This table covers 8 sheets that contain selenium. The band gap, mean nearest-neighbour distance and energy above the bulk shown for each were computed with rev-vdW-DF2, and the runs were done in VASP.

```
crystal             form  band gap (eV)  mean nearest-neighbour distance (Å)  energy above the bulk (J/m²)
Bi2Te2Se    single layer          1.044                                3.033                          0.37
Zr4Te5Se3       2 layers          0.000                                2.776                          0.36
CoBi2Se4        2 layers          0.000                                2.703                          0.33
ReMoSe4         2 layers          0.000                                2.522                          0.40
Mo4Te2SeS5  single layer          1.421                                2.467                          0.36
VFe2Se4         2 layers          0.000                                2.457                          0.41
ReMo2Se3S3      2 layers          0.000                                2.443                          0.41
Mn2TeSe         2 layers          0.000                                2.422                          0.42
```

The mean nearest-neighbour distance spans from 2.422 Å for Mn2TeSe to 3.033 Å for Bi2Te2Se. As a rule, the mean nearest-neighbour distance is smaller where the energy above the bulk is higher, with some exceptions. The trend does not hold for Bi2Te2Se and CoBi2Se4. With 0.37 J/m² against 0.33 J/m², Bi2Te2Se has the higher energy above the bulk, and still its mean nearest-neighbour distance, at 3.033 Å, is larger than that of CoBi2Se4, at 2.703 Å.